# Worked example: maximum atomic spin moment, change in volume per atom, gap between filled and empty levels and distance to the site's neighbours of point defects in crystals that contain aluminium

The values in the table are not measured but calculated: maximum atomic spin moment, change in volume per atom, gap between filled and empty levels and distance to the site's neighbours for 10 point defects in crystals that contain aluminium, obtained with r2SCAN in VASP 6.6.1.

```
crystal      crystal structure                      defect  max. spin moment of an atom (μB)  change in volume (%)  gap between filled and empty levels (eV)  mean distance to neighbours (Å)
AlBN2                       Pm   C-doped, cell of 32 atoms                              0.35                   2.0                                      0.80                             1.67
YAl3O6                      R3                    16.7% Ge                              0.35                   6.9                                      0.41                             2.17
Al3Ga2In3N8                 Pm                     6.25% C                              0.33                   1.1                                      0.40                             2.03
YSc3Al2N6                   Cm                     16.7% C                              0.34                   3.2                                      0.31                             2.31
AlGaB4N6                    Pm  Si-doped, cell of 24 atoms                              0.08                   4.1                                      0.30                             1.78
AlCuO2                P6_3/mmc  Cd-doped, cell of 32 atoms                              0.18                   2.4                                      0.00                             2.12
AlPS4                      I-4                      20% Ge                              0.09                   0.7                                      0.00                             2.21
LuAl3O6                     R3  Hg-doped, cell of 40 atoms                              0.13                   0.5                                      0.00                             2.31
Al5GaN6                   P3m1                     5.56% C                              0.29                   0.9                                      0.00                             1.96
AlGaO3                     R32                    12.5% Zn                              0.11                   1.3                                      0.00                             2.05
```

The 5 crystals that contain nitrogen have a mean gap between filled and empty levels of 0.36 eV. The others have a mean of 0.08 eV. On the whole, a larger maximum atomic spin moment goes with a larger gap between filled and empty levels in this table. A case that runs against it is Cd-doped AlCuO2, whose maximum atomic spin moment of 0.18 μB exceeds the 0.08 μB of Si-doped AlGaB4N6, while its gap between filled and empty levels of 0.00 eV is smaller than the value for Si-doped AlGaB4N6, 0.30 eV.